## Calculated elastic constant C13, bulk modulus and maximum zone-centre phonon frequency without LO shift of crystals that contain silicon

For 12 crystals that contain silicon, the elastic constant C13, bulk modulus and maximum zone-centre phonon frequency without LO shift were calculated with MACE-MPA-0+D3(BJ), using MACE, and the results are collected in the following table. It should be kept in mind that the mean atomic mass depends only on the formula and is not a computed result.

| crystal | structure | C13 (GPa) | mean atomic mass (u) | bulk modulus (GPa) | max. phonon at Γ, no LO shift (cm⁻¹) |
|---|---|---|---|---|---|
| SiSn4Se10 | P-3m1 | 9.21 | 86.2 | 28.9 | 337.03 |
| Si5SnC6 | P3m1 | 82.96 | 27.6 | 206.9 | 862.81 |
| Zr5SiN8 | R-3m | 122.59 | 42.6 | 189.4 | 670.82 |
| Cr2SiGeTe6 | R3 | 13.47 | 97.0 | 28.9 | 399.68 |
| ZnSiN2 | R3m | 87.65 | 30.4 | 178.2 | 990.86 |
| Cu2HgSiSe4 | I-4 | 57.75 | 84.0 | 64.9 | 360.50 |
| Al2CdSiO6 | P-3m1 | 59.12 | 29.0 | 115.0 | 878.76 |
| Zn4Si3GeAs8 | P-4 | 64.23 | 63.6 | 76.3 | 390.87 |
| Hf5SiN8 | R-3m | 130.99 | 73.8 | 217.2 | 746.18 |
| Si4SnC5 | I-4m2 | 156.16 | 29.1 | 206.8 | 838.60 |
| Si3Pb3N8 | P-6 | 33.63 | 58.4 | 77.9 | 864.98 |
| Hf2SiSnO8 | I-4m2 | 141.44 | 52.6 | 206.0 | 933.69 |

If the crystals are compared pairwise, the one with the higher maximum zone-centre phonon frequency without LO shift mostly has the lower mean atomic mass. An exception to this is found in ZnSiN2 and Si5SnC6. The maximum zone-centre phonon frequency without LO shift of ZnSiN2 is higher (990.86 cm⁻¹ against 862.81 cm⁻¹), yet its mean atomic mass is higher, at 30.4 u compared with 27.6 u.